Poisson's ratio, bulk modulus, shear modulus and volume per atom in crystals of four elements, computed values

The table lists 7 crystals of four elements. For each one it gives the Poisson's ratio, bulk modulus, shear modulus and volume per atom. All values were calculated with PBE in the unnamed code.

```
crystal           Poisson's ratio  bulk modulus (GPa)  shear modulus (GPa)  volume per atom (Å³)
SrAg4PbO4 (C2)             0.3557                34.2                 10.9                19.101
Lu2TaNbO8 (P2)             0.3021                94.3                 43.0                12.234
Zn2SiSnO6 (Cm)             0.2981                79.0                 36.9                12.400
In4SbAsP2 (Amm2)           0.2807                49.2                 25.3                29.612
Mg2TiGeO6 (R3)             0.2804               162.6                 83.7                10.314
Ga6Sb2AsP3 (C2)            0.2313                60.7                 39.7                24.135
Si3GeN4O2 (P1)             0.2097               116.8                 84.1                12.716
```

Mg2TiGeO6 has the smallest volume per atom of all entries. In4SbAsP2 has the largest volume per atom. Crystals with a higher bulk modulus tend to have a smaller volume per atom. The trend is not strict. For In4SbAsP2 the bulk modulus is 49.2 GPa, for SrAg4PbO4 it is 34.2 GPa. So In4SbAsP2 has the higher bulk modulus. But the volume per atom of In4SbAsP2 (29.612 Å³) is larger than that of SrAg4PbO4 (19.101 Å³). Expect PBE volumes to be slightly too large and PBE densities slightly too low.